# Table of Poisson's ratio and band gap: crystals with the zinc-blende structure

For 17 crystals with the zinc-blende structure, the table shows Poisson's ratio and band gap. These are results of PBEsol calculations run in the unnamed plane-wave code.

| crystal | Poisson's ratio | band gap (eV) |
|---|---|---|
| GeC | 0.178 | 1.523 |
| GaSb | 0.249 | 0.000 |
| AlN | 0.253 | 3.192 |
| GeSn | 0.253 | 0.000 |
| GaBi | 0.285 | 0.000 |
| InSb | 0.290 | 0.000 |
| InP | 0.292 | 0.569 |
| InAs | 0.299 | 0.000 |
| InBi | 0.323 | 0.000 |
| InN | 0.328 | 0.000 |
| NbC | 0.360 | 0.000 |
| HgS | 0.381 | 0.000 |
| CuBr | 0.392 | 0.429 |
| TiC | 0.408 | 0.353 |
| CuS | 0.421 | 0.000 |
| CuTe | 0.448 | 0.000 |
| AgBr | 0.449 | 0.886 |

At the top of the range in Poisson's ratio stands AgBr, with 0.449. At the bottom stands GeC, with 0.178. The band gap and the Poisson's ratio show no obvious connection here. Among the crystals, the 3 that contain copper average 0.420 in Poisson's ratio. The others average 0.311. InN 0.328, InP 0.292, InAs 0.299, InSb 0.290, InBi 0.323: one element goes down the group, and the Poisson's ratio goes up and down.